For 14 films with (010) faces that contain phosphorus we have calculated the mean nearest-neighbour distance, ionisation energy, band gap and surface energy with PBEsol, and the runs were done in VASP. The results are tabulated below.

```
crystal           crystal structure    film  mean nearest-neighbour distance (Å)  ionisation energy (eV)  band gap (eV)  surface energy (J/m²)
In4SbAsP2(010)                   Cm   8.6 Å                                 2.58                    4.97           1.01                    0.5
GaIn4As4P(010)                 Imm2   8.4 Å                                 2.55                    4.89           0.76                    0.6
Al2In2As3P(010)                  Cm   6.2 Å                                 2.45                    5.21           0.35                    0.7
Ga3In2As3P2(010)               Imm2   8.1 Å                                 2.44                    4.91           0.79                    0.7
Ga2In3AsP4(010)                Imm2   8.1 Å                                 2.44                    5.03           0.93                    0.7
GaInAsP(010)                     Pm  18.3 Å                                 2.42                    5.01           0.91                    0.6
Ga2In3As2P3(010)               Imm2   4.1 Å                                 2.42                    4.94           1.05                    0.5
Al2GaAsP2(010)                 Imm2  17.6 Å                                 2.37                    5.31           0.87                    1.0
AlGa3As2P2(010)                  Cm   7.9 Å                                 2.36                    5.26           1.05                    0.8
AlGa2InP4(010)                   Cm   5.9 Å                                 2.35                    5.63           1.09                    0.8
OsP2(010)                      Pnnm  14.7 Å                                 2.26                    5.44           0.46                    2.2
MgSiP2(010)                  Pna2_1   4.0 Å                                 2.23                    5.95           1.65                    0.7
AlB3P2N2(010)                    Cm   6.1 Å                                 1.65                    4.81           0.82                    0.7
AlB3PN3(010)                     Cm   7.0 Å                                 1.55                    5.07           0.86                    1.2
```

Mean nearest-neighbour distance and surface energy broadly run against each other here: a larger mean nearest-neighbour distance usually comes with a lower surface energy. Al2GaAsP2(010) goes against this: its mean nearest-neighbour distance is larger than that of AlB3P2N2(010) (2.37 Å against 1.65 Å), yet its surface energy is higher (1.0 J/m² against 0.7 J/m²). A further case: Al2In2As3P(010) has a larger mean nearest-neighbour distance than GaInAsP(010) (2.45 Å as opposed to 2.42 Å), and yet the surface energy of Al2In2As3P(010), 0.7 J/m², is higher than that of GaInAsP(010), 0.6 J/m².